### Crystals of space group P4/nmm that contain selenium: lattice parameter a and minimum direct gap

For 8 crystals of space group P4/nmm that contain selenium, we calculated the lattice parameter a and minimum direct gap with r2SCAN+rVV10, using the unnamed plane-wave code, and collect the results here.

```
crystal   a (Å)  minimum direct gap (eV)
Cd2SeS    3.927                      1.1
PbSe      5.274                      0.9
LaBiSe2O  4.121                      1.0
CsNaSe    5.085                      2.0
NaCuSe    4.027                      0.6
NaAgSe    4.188                      0.5
MgSnSe2   5.153                      0.9
Pb2SeS    4.273                      0.5
```

No clear link between minimum direct gap and lattice parameter a appears in these data. The largest lattice parameter a in the table belongs to PbSe (5.274 Å), the smallest to Cd2SeS (3.927 Å).